This table holds calculated density of states near the Fermi level and volume per atom of 12 crystals of two elements. Method: PBEsol, program: VASP 6.6.1.

```
crystal  structure  DOS within 0.2 eV of the Fermi level (states/eV per atom)  volume per atom (Å³)
W6Mo          C2/m                                                        0.5                15.675
LiCu2    CdI2 type                                                        0.3                11.823
AgHg     CsCl type                                                        0.3                18.845
W3Mo5         C2/m                                                        0.5                15.496
WP            Pnma                                                        0.4                14.299
Zr3N        P6_322                                                        0.7                17.759
W3Mo4         C2/m                                                        0.6                15.511
InNi          R-3m                                                        0.5                15.764
InC       wurtzite                                                        0.6                16.613
Al2Cu         C2/m                                                        0.3                14.303
AlRu          R-3m                                                        0.7                13.782
SnSb        P6/mmm                                                        0.5                27.450
```

Of all crystals here, SnSb has the largest volume per atom and LiCu2 the smallest. Here the volume per atom says little about the density of states near the Fermi level.